**Elastic constant C11 and longitudinal speed of sound of crystals of space group P4/mmm**

This table brings together 10 crystals of space group P4/mmm and reports their elastic constant C11 and longitudinal speed of sound, which we compute with PBE in VASP 6.6.1.

| crystal | C11 (GPa) | longitudinal speed of sound (km/s) |
|---|---|---|
| NaAgO | 65.16 | 4.2 |
| GaBi | 72.69 | 2.5 |
| InAu | 79.88 | 2.6 |
| Sc2PI3 | 98.53 | 4.2 |
| Sc2PBr3 | 120.30 | 5.0 |
| Sc2PCl3 | 135.95 | 6.3 |
| TiAl2Ag | 174.76 | 5.9 |
| Ba2TaGaO6 | 296.58 | 5.9 |
| CoRu2Mo | 433.65 | 6.7 |
| TaNbB2 | 448.06 | 6.8 |

As a rule, the crystals with the higher longitudinal speed of sound also show the higher elastic constant C11. NaAgO and InAu run against this trend: NaAgO has the higher longitudinal speed of sound (4.2 km/s against 2.6 km/s), yet its elastic constant C11 is lower, 65.16 GPa against 79.88 GPa. The longitudinal speed of sound drops step by step as one element descends its group: Sc2PCl3 6.3 km/s, Sc2PBr3 5.0 km/s, Sc2PI3 4.2 km/s. The longitudinal speed of sound ranges from 2.5 km/s for GaBi to 6.8 km/s for TaNbB2.